Computed Grüneisen parameter and density across crystals of space group Cmcm

The table below lists the Grüneisen parameter and density of 17 crystals of space group Cmcm, all calculated with PBEsol in VASP.

```
crystal	Grüneisen parameter at 300 K	density (g/cm³)
NbB	1.46	7.682
K2AuSb	1.44	5.021
SrPd	1.24	6.142
BaSn	1.23	5.586
CaSn	1.42	4.491
NbSi	1.89	6.648
YGe	1.56	6.096
K2CuP	1.40	2.821
AlMoB	1.60	6.447
SrSn	1.41	5.087
AlWB	1.67	10.667
VAlO4	0.71	3.637
HfAl	1.48	9.225
ZrNi	1.49	7.704
YGa	1.32	5.689
ScSi	1.37	3.433
CaSi	1.30	2.453
```

As a rule, Grüneisen parameter and density rise together in this table. The tendency has exceptions, among them CaSn and SrPd. Although the Grüneisen parameter of CaSn is larger, at 1.42 against 1.24, its density is lower: 4.491 g/cm³ against 6.142 g/cm³. A further case is K2CuP set beside BaSn. Here the larger Grüneisen parameter belongs to K2CuP, 1.40 against 1.23, yet K2CuP comes out with a density of 2.821 g/cm³, which is lower than the 5.586 g/cm³ of BaSn. NbSi tops the list for Grüneisen parameter with 1.89, while VAlO4 comes last with 0.71.